## Mean nearest-neighbour distance, formation energy and minimum optical phonon frequency across crystals of space group R3m

Below are MACE-MPA-0 values of mean nearest-neighbour distance, formation energy and minimum optical phonon frequency for 9 crystals of space group R3m, obtained with MACE 0.3.16.

| crystal | mean nearest-neighbour distance (Å) | formation energy (eV/atom) | min. optical phonon at Γ (cm⁻¹) |
|---|---|---|---|
| MgPbSeC | 2.362 | 0.4957 | 91.3 |
| ZnSnN2 | 2.069 | 0.0837 | 82.9 |
| Ge4SeS7 | 2.439 | -0.1765 | 82.3 |
| Mn2CoAgSb2 | 2.552 | 0.0368 | 64.2 |
| Si2Ge3 | 2.407 | 0.0185 | 53.0 |
| Hf4SeS7 | 2.562 | -1.5416 | 45.1 |
| SrNb3S6 | 2.502 | -0.9618 | 40.5 |
| Mg2BiCl | 2.648 | -0.6098 | -49.3 |
| Na2Li2TeO | 2.384 | -1.0538 | -133.1 |

Where the minimum optical phonon frequency is higher, the formation energy is usually higher too. Hf4SeS7 and Mg2BiCl run against this trend. The minimum optical phonon frequency of Hf4SeS7 is higher (45.1 cm⁻¹ against -49.3 cm⁻¹), but its formation energy is lower (-1.5416 eV/atom against -0.6098 eV/atom).

Negative entries in the phonon table denote imaginary frequencies and indicate that the structure is unstable in this form. Such calculations do not show whether all of these crystals can be made, and some exist only on paper.